### Defect formation energy and maximum gap near the Fermi level, oxygen interstitials

Listed here are 8 oxygen interstitials and their defect formation energy and maximum gap near the Fermi level, each value calculated by GPAW 26.7.0 with PBE.

```
crystal    crystal structure                            defect  defect formation energy (eV)  max. gap near the Fermi level (eV)
Bi2SeO2               I4/mmm  O interstitial, cell of 26 atoms                         -0.38                                 0.4
ZrHfSi2O8              I-4m2  O interstitial, cell of 37 atoms                          2.51                                 3.9
MnS                    I-4m2  O interstitial, cell of 33 atoms                         -1.37                                 0.4
ZnS                      R3m  O interstitial, cell of 25 atoms                          0.35                                 1.9
ZnTe             zinc blende  O interstitial, cell of 33 atoms                         -0.31                                 1.1
MgCdSn2O6                 R3  O interstitial, cell of 41 atoms                          1.77                                 1.4
CaAlF5                  C2/c  O interstitial, cell of 29 atoms                          2.82                                 3.4
Sc2AlInO6                 R3  O interstitial, cell of 41 atoms                          2.02                                 3.2
```

Crystals with a larger maximum gap near the Fermi level mostly have a higher defect formation energy, with some exceptions. One exception: the maximum gap near the Fermi level of the O interstitial in ZrHfSi2O8 is larger than that of the O interstitial in CaAlF5, 3.9 eV against 3.4 eV, yet its defect formation energy, 2.51 eV, is lower than 2.82 eV.